### Computed effective electron mass, volume per atom and formation energy for crystals of four elements

Below: effective electron mass, volume per atom and formation energy for 12 crystals of four elements, as calculated with vdW-DF3-opt2 in Quantum ESPRESSO.

```
crystal,structure,electron mass (mₑ),volume per atom (Å³),formation energy (eV/atom)
Sc2AlB3N6,P31m,1.225,9.511,-0.95
ScAl2B3N6,P31m,0.862,8.909,-1.03
Li2CdSnS4,I-42m,0.234,22.408,-0.97
Mg2GaAgS4,I-42m,0.212,22.099,-1.08
BeAg2GeS4,I-42m,0.169,19.530,-0.48
Zn2GaAgS4,I-42m,0.145,20.511,-0.73
GaCd2AgS4,I-42m,0.114,23.325,-0.65
ZnSiSbP,I2_12_12_1,0.111,23.001,-0.06
Zn2AlAgSe4,I-42m,0.106,23.489,-0.67
Mg2SiGeAs4,I-4,0.089,24.451,-0.28
Cd4TeSeS2,I-4,0.062,28.569,-0.57
GaCd2AgSe4,I-42m,0.045,26.606,-0.51
```

The volume per atom was largest for Cd4TeSeS2 (28.569 Å³) and smallest for ScAl2B3N6 (8.909 Å³). A larger volume per atom tended to go with a smaller effective electron mass in this table. Against this tendency, the effective electron mass of Li2CdSnS4 (0.234 mₑ) was larger than that of BeAg2GeS4 (0.169 mₑ), even though Li2CdSnS4 had the larger volume per atom (22.408 Å³ against 19.530 Å³). The 3 crystals that contain aluminium had a mean volume per atom of 13.970 Å³. The others had a mean of 23.389 Å³.